**A table of crystals of space group R-3m and their elastic constant C13, elastic constant C44 and longitudinal speed of sound**

Here are 16 crystals of space group R-3m with their elastic constant C13, elastic constant C44 and longitudinal speed of sound. None of these numbers were measured. They come from PET-OMat-S calculations run in UPET.

| crystal | C13 (GPa) | C44 (GPa) | longitudinal speed of sound (km/s) |
|---|---|---|---|
| Nb5CN4 | 231.33 | 140 | 7.22 |
| CoNiPt2 | 117.52 | 78 | 4.58 |
| FeNiAs4 | 111.68 | 39 | 4.91 |
| Mn2Ni3O5 | 104.64 | 79 | 6.83 |
| CoNiGe4 | 103.58 | 37 | 4.76 |
| NiMoGe4 | 88.76 | 56 | 4.62 |
| NiPdGe4 | 74.77 | 27 | 4.17 |
| Al2Co2Ag | 71.97 | 47 | 5.30 |
| MnCo3 | 71.81 | 59 | 5.32 |
| Cu2PI | 45.18 | 14 | 3.67 |
| InAgSe2 | 44.43 | 10 | 3.47 |
| Ag2Bi2SeS3 | 43.51 | 10 | 3.25 |
| HgAsSe2 | 39.51 | 6 | 3.01 |
| GePb4Te5 | 31.42 | 33 | 2.92 |
| PtSn3Se2S6 | 22.20 | 26 | 3.76 |
| ZrSn3S8 | 15.77 | 19 | 4.09 |

Crystals with a higher elastic constant C44 mostly have a higher longitudinal speed of sound as well. The rule is not strict, though. Not every crystal fits. GePb4Te5 has a higher elastic constant C44 than Cu2PI, 33 GPa against 14 GPa. Yet its longitudinal speed of sound is lower, 2.92 km/s against 3.67 km/s. CoNiPt2 and Mn2Ni3O5 nearly match in elastic constant C44 (78 GPa and 79 GPa). Their longitudinal speed of sound values, 4.58 km/s and 6.83 km/s, are far apart.